# Surface energy and work function for a set of films that contain copper

For 15 films that contain copper, the surface energy and work function were calculated with PBEsol in Quantum ESPRESSO and collected in the table below.

```
crystal,crystal structure,film,surface energy (J/m²),work function (eV)
Ni2CuRu2(001),C2/m,16.1 Å,3.537,5.06
Cu3Pt(311),Cu3Au type,5.5 Å,2.095,4.88
Hf2Al3Cu(010),Cm,6.4 Å,1.893,4.49
Al2CuRu(110),P4/mmm,8.6 Å,1.835,4.84
NiCu3(111),Cu3Au type,6.1 Å,1.832,5.08
Zn3Ni2Cu(110),P4/mmm,7.6 Å,1.757,4.66
Al2NiCuPt(11-20),P3m1,8.1 Å,1.694,4.75
LaAl3Cu(100),I4mm,4.3 Å,1.433,4.03
TiAl3Cu(11-20),P3m1,4.2 Å,1.417,4.19
LaCuGe(11-20),P6_3/mmc,4.3 Å,1.321,3.49
SrCu2Ge2(100),I4/mmm,8.4 Å,1.136,3.98
Ga2Cu(001),P4/mmm,17.3 Å,1.077,4.75
SrNiCuAs2(100),I-4m2,6.2 Å,1.040,3.75
CuAg2Sb(100),Pmn2_1,9.2 Å,0.691,4.38
In4CuAu(100),I422,6.8 Å,0.658,4.16
```

- Of all entries, NiCu3(111) had the largest work function, at 5.08 eV, and LaCuGe(11-20) the smallest, at 3.49 eV.
- Where the surface energy was higher, the work function was mostly larger too.
- LaAl3Cu(100) and Ga2Cu(001) did not fit this. The surface energy of LaAl3Cu(100) was higher (1.433 J/m² against 1.077 J/m²), but its work function, 4.03 eV, was smaller than the 4.75 eV of Ga2Cu(001).
- Another exception was found for LaCuGe(11-20), which had a higher surface energy than CuAg2Sb(100) (1.321 J/m² and 0.691 J/m²) but a work function that was smaller (3.49 eV and 4.38 eV).